For 17 crystals that contain sulfur we compute the minimum direct gaps with WC, using Elk, and collect the results in the table below. A relaxation with PBE precedes these calculations and fixes the crystal structures. The mean atomic mass does not come from the calculations. It follows directly from the formula.

```
crystal              mean atomic mass (u)  minimum direct gap (eV)
Cd2SeS (P3m1)                       83.96                    0.523
SrSnS3 (R3m)                        60.50                    0.524
MgCdSeS (P3m1)                      61.94                    1.482
Li2CdSiS4 (I-4)                     35.33                    3.117
CaHfSO2 (P4/mmm)                    56.53                    2.692
CuAgS (Cmcm)                        67.83                    0.238
CaTiSO2 (P4/mmm)                    30.40                    1.241
MgCdTeS (R3m)                       74.09                    0.662
Na3SI (Pm-3m)                       45.59                    2.413
Ag3SI (R3)                          96.51                    0.742
ZnCd2SeS2 (P3m1)                    72.22                    0.463
GeSnS2 (R3m)                        63.86                    0.342
BeS (wurtzite)                      20.54                    4.962
Zn2SeS (P6_3mc)                     60.45                    1.196
Rb2S (antifluorite)                 67.67                    2.311
Cd2HgS3 (P3m1)                      86.93                    0.223
ZnCdSeS (P3m1)                      72.21                    0.440
```

On the whole, the mean atomic mass falls as the minimum direct gap rises, although the trend admits exceptions. One exception concerns Ag3SI and CuAgS: Ag3SI has the larger minimum direct gap, 0.742 eV compared with 0.238 eV, but its mean atomic mass, 96.51 u, is higher than the 67.83 u of CuAgS. For the minimum direct gap, BeS marks the upper end of the table at 4.962 eV, and Cd2HgS3 marks the lower end at 0.223 eV.